## Crystals that contain vanadium: density of states near the Fermi level, degree of spin polarisation near the Fermi level and maximum atomic spin moment

Calculated density of states near the Fermi level, degree of spin polarisation near the Fermi level and maximum atomic spin moment are given for 6 crystals that contain vanadium, using PW91 as implemented in VASP 6.6.1. Prior to these calculations, the geometries were relaxed using PBE. No calculation enters the mean atomic mass, which is fixed by the formula.

| crystal | structure | DOS within 0.2 eV of the Fermi level (states/eV per atom) | degree of spin polarisation (%) | mean atomic mass (u) | max. spin moment of an atom (μB) |
|---|---|---|---|---|---|
| V2Si3C5 | P3m1 | 0.416 | 8.02 | 24.6 | 0.08 |
| BaVS3 | P6_3/mmc | 0.695 | 81.46 | 56.9 | 0.78 |
| TiV3SnC3 | P3m1 | 0.887 | 13.91 | 44.4 | 1.44 |
| Ca3VAs2C | P-6m2 | 0.587 | 22.05 | 47.6 | 1.91 |
| V3Mn3Ga2N2 | P-4m2 | 0.869 | 0.78 | 48.5 | 1.92 |
| VAg3 | Cu3Au type | 0.705 | 33.03 | 93.6 | 2.62 |

Where the mean atomic mass is higher, the maximum atomic spin moment is usually larger too. Compared with Ca3VAs2C, BaVS3 has a higher mean atomic mass (56.9 u versus 47.6 u) and yet a smaller maximum atomic spin moment (0.78 μB versus 1.91 μB). The largest maximum atomic spin moment in the table belongs to VAg3 (2.62 μB), the smallest to V2Si3C5 (0.08 μB).

Calculations of this kind do not show whether all of these crystals can be made, and some exist only on paper.